# Computed change in volume per atom and distance to the site's neighbours for point defects in crystals that contain lithium

All values in the table were calculated with PBEsol in Quantum ESPRESSO and give the change in volume per atom and distance to the site's neighbours of 12 point defects in crystals that contain lithium.

| crystal | crystal structure | defect | change in volume (%) | mean distance to neighbours (Å) |
|---|---|---|---|---|
| LiC6 | P6/mmm | 2.78% B | 1.51 | 1.4885 |
| Li2CdAu | Heusler | 12.5% Hg | 1.00 | 2.7642 |
| LiH | rock salt | Pb-doped, cell of 54 atoms | 6.95 | 2.3019 |
| Na3Li2ReO6 | C2 | Pb-doped, cell of 36 atoms | 3.41 | 2.4338 |
| LiNbO3 | R3c | 12.5% Ru | -0.45 | 2.0781 |
| LiPd7 | Fm-3m | Ga-doped, cell of 32 atoms | 0.43 | 2.7202 |
| LiBeCuIr | F-43m | 12.5% Ni | -0.60 | 2.3695 |
| Na3LiI4 | P-43m | Mg-doped, cell of 32 atoms | 2.13 | 2.9858 |
| LiIr3 | Imm2 | 16.7% Pd | 0.29 | 2.6689 |
| Li3Zr2Ir3B | R3m | S-doped, cell of 36 atoms | 1.39 | 2.2538 |
| Li2HfMoO6 | R3 | W-doped, cell of 40 atoms | 0.14 | 1.9265 |
| Li2MnF5 | C2/c | Ti-doped, cell of 32 atoms | 1.93 | 1.8642 |

The distance to the site's neighbours and the change in volume per atom show no clear relation in this table. The change in volume per atom ranges from -0.60 % for LiBeCuIr with 12.5% Ni to 6.95 % for Pb-doped LiH.